Below are 6 crystals that contain gallium with their electron mean free path at 300 K and bulk modulus, each calculated with PBEsol using the unnamed plane-wave code.

| crystal | electron mean free path at 300 K (nm) | bulk modulus (GPa) |
|---|---|---|
| BaMgGa3 (I-4m2) | 7.14 | 48 |
| Ga2AsP (R-3m) | 3.74 | 90 |
| Y3GaO (Pm-3m) | 6.60 | 93 |
| Sc3Al3Ga2Ru (P-62m) | 7.40 | 106 |
| Ti2GaN (R3m) | 6.93 | 170 |
| GaRu (CsCl type) | 5.58 | 227 |

The bulk modulus ranges from 48 GPa for BaMgGa3 to 227 GPa for GaRu. Bulk modulus and electron mean free path at 300 K show no clear relation in this table.